**Crystals that contain lead: calculated elastic constant C33, Young's modulus and maximum zone-centre phonon frequency without LO shift**

For 15 crystals that contain lead we calculated the elastic constant C33, Young's modulus and maximum zone-centre phonon frequency without LO shift with SevenNet-l3i5, using SevenNet. The results are collected in the table below.

| crystal | C33 (GPa) | Young's modulus (GPa) | max. phonon at Γ, no LO shift (cm⁻¹) |
|---|---|---|---|
| Ti2SnPb3O9 (P-3m1) | 191 | 183.9 | 769 |
| TiAl2PbO6 (P-3m1) | 291 | 136.8 | 762 |
| Ba2HfPbO6 (I4/m) | 231 | 83.1 | 712 |
| BaZr2PbO6 (P4/mmm) | 290 | 196.2 | 705 |
| ZnPbSb4O12 (P-31m) | 110 | 111.1 | 643 |
| La2HfPbO6 (R-3) | 128 | 107.2 | 623 |
| Ba2RuPbO6 (P4/mmm) | 185 | 161.7 | 607 |
| NaYPb2O6 (P4/mmm) | 203 | 115.3 | 598 |
| SrNb2PbO6 (P4/mmm) | 304 | 169.3 | 561 |
| Al2PbC2 (P-3m1) | 143 | 107.3 | 550 |
| CaFe2PbO6 (P4/mmm) | 187 | 147.4 | 503 |
| CdPbF4 (P4/mmm) | 133 | 57.3 | 343 |
| Ge2SnPb (R3m) | 68 | 31.9 | 206 |
| CdPbSeS (R3m) | 65 | 49.5 | 193 |
| CsPbIF2 (P4/mmm) | 46 | 29.9 | 102 |

- Of the crystals listed, BaZr2PbO6 has the highest Young's modulus (196.2 GPa) and CsPbIF2 has the lowest Young's modulus (29.9 GPa).
- Sorting by Young's modulus and by elastic constant C33 gives broadly similar orders, since crystals with a higher Young's modulus tend to have a higher elastic constant C33.
- A counterexample: Ti2SnPb3O9 (Young's modulus 183.9 GPa, elastic constant C33 191 GPa) and TiAl2PbO6 (Young's modulus 136.8 GPa, elastic constant C33 291 GPa). The Young's modulus of Ti2SnPb3O9 is higher, yet its elastic constant C33 is lower.